We calculated the minimum direct gap and formation energy of 8 crystals that contain magnesium with LDA. The calculations were run in Quantum ESPRESSO 7.5, and the results are collected in the table below. The mean atomic mass listed here follows from the formula alone and is not an output of the calculations. Not all crystals in this list are known to be makeable, and calculations like these cannot settle that. Some exist only on paper.

```
crystal	minimum direct gap (eV)	mean atomic mass (u)	formation energy (eV/atom)
Mg3BeHg3Te7 (R3m)	0.18	112.64	-0.406
MgPbSe2 (R3m)	1.52	97.36	-0.699
MgZn4HgS6 (R3m)	0.91	56.56	-0.864
MgZn4PbS6 (R3m)	1.17	57.12	-0.867
Mg4Te3Se (P-43m)	2.02	69.87	-0.926
Mg3Cd5O8 (Pm)	0.27	47.68	-1.802
CaMgCl4 (P4/mmm)	3.06	34.36	-2.203
MgV2O6 (C2/m)	2.58	24.69	-2.772
```

The minimum direct gap ranges from 0.18 eV for Mg3BeHg3Te7 to 3.06 eV for CaMgCl4. As a rule, crystals with a higher formation energy have a smaller minimum direct gap, though the tendency is not strict. Compare MgPbSe2 with Mg3Cd5O8: the formation energy of MgPbSe2 is higher (-0.699 eV/atom against -1.802 eV/atom), while its minimum direct gap is larger (1.52 eV against 0.27 eV). This runs against the tendency.